# Crystals that contain antimony, computed Poisson's ratio, minimum direct gap and mean nearest-neighbour distance

Calculated values of Poisson's ratio, minimum direct gap and mean nearest-neighbour distance for 9 crystals that contain antimony follow. Method: PBEsol. Program: VASP. The mean atomic mass is not a calculated result. It follows from the formula.

| crystal | structure | Poisson's ratio | minimum direct gap (eV) | mean atomic mass (u) | mean nearest-neighbour distance (Å) |
|---|---|---|---|---|---|
| Sr4Sb2O | I4/mmm | 0.232 | 0.99 | 87.14 | 2.828 |
| Al5SbAs4 | I-4m2 | 0.271 | 1.11 | 55.64 | 2.489 |
| Ca4Sb2O | I4/mmm | 0.232 | 1.08 | 59.98 | 2.658 |
| Al2InSb2As | I-4m2 | 0.285 | 0.34 | 81.20 | 2.614 |
| AlIn2Sb2P | I-4m2 | 0.286 | 0.20 | 88.52 | 2.628 |
| K2Mg2SbP | P4mm | 0.227 | 1.17 | 46.59 | 2.981 |
| NbFeSb | half-Heusler | 0.295 | 1.23 | 90.17 | 2.550 |
| CsSbF6 | R-3 | 0.260 | 5.15 | 46.08 | 2.059 |
| CaLiSb | P4/nmm | 0.209 | 0.75 | 56.26 | 2.937 |

- CaLiSb sits at the bottom in Poisson's ratio with 0.209. NbFeSb sits at the top with 0.295.
- A larger mean nearest-neighbour distance mostly goes with a lower Poisson's ratio in this table.
- AlIn2Sb2P has a larger mean nearest-neighbour distance than CsSbF6 (2.628 Å against 2.059 Å). Its Poisson's ratio is nevertheless higher: 0.286 against 0.260.